Calculated outward shift of the neighbours, density of states near the Fermi level and maximum shift of a host atom for point defects in crystals that contain nitrogen

Calculations with PBE in VASP provide the outward shift of the neighbours, density of states near the Fermi level and maximum shift of a host atom of 6 point defects in crystals that contain nitrogen, which are given in the table below.

```
crystal    crystal structure                                      defect  mean outward shift of neighbours (Å)  DOS within 0.4 eV of the Fermi level (states/eV per atom)  max. shift of a host atom (Å)
LaNiBN                P4/nmm          B-on-Ni antisite, cell of 32 atoms                                 -0.17                                                       0.36                           0.17
WMo3N4                 P-3m1  N vacancy (next to 6 Mo), cell of 31 atoms                                 -0.01                                                       0.41                           0.07
Ti2N                P4_2/mnm                 N vacancy, cell of 23 atoms                                  0.03                                                       0.64                           0.06
ZrHf3N4                Pm-3m         Zr-on-Hf antisite, cell of 32 atoms                                  0.04                                                       0.30                           0.04
WN                  wurtzite                 W vacancy, cell of 35 atoms                                  0.07                                                       0.60                           0.27
Zr2HfTiN4                R3m  Zr vacancy (site 1 of 2), cell of 31 atoms                                  0.07                                                       0.30                           0.09
```

No clear connection between the maximum shift of a host atom and the density of states near the Fermi level can be seen among these crystals.